Computed density of states near the Fermi level and Fermi velocity for a set of crystals of space group F-43m

Listed below are the density of states near the Fermi level and Fermi velocity of 7 crystals of space group F-43m, as calculated using PBE and the Quantum ESPRESSO 7.5 code. The structures entering these calculations had been optimized with PBEsol. Only the mean atomic mass is taken directly from the formula rather than from the calculations.

```
crystal   DOS within 0.2 eV of the Fermi level (states/eV per atom)  mean Fermi velocity (×10⁵ m/s)  mean atomic mass (u)
Li2InNi                                                       0.456                             6.9                 46.85
Li2CdAg                                                       0.362                             9.3                 58.54
Li2GaPt                                                       0.338                             8.6                 69.67
ZnNiCuAu                                                      0.441                             7.5                 96.15
LaCdCuPd                                                      0.532                             5.6                105.32
MgTaZnRe                                                      0.489                             5.6                114.21
LaCdCuAu                                                      0.876                             4.6                127.96
```

Among the crystals considered, LaCdCuAu has the highest density of states near the Fermi level (0.876 states/eV per atom) and Li2GaPt the lowest (0.338 states/eV per atom). The data indicate an inverse tendency: where the density of states near the Fermi level is higher, the Fermi velocity is mostly lower. An exception is Li2CdAg: its density of states near the Fermi level (0.362 states/eV per atom) is higher than that of Li2GaPt (0.338 states/eV per atom), yet its Fermi velocity (9.3 ×10⁵ m/s) is higher than that of Li2GaPt (8.6 ×10⁵ m/s). For the 3 crystals that contain copper, the mean density of states near the Fermi level amounts to 0.616 states/eV per atom. The remaining crystals average 0.411 states/eV per atom.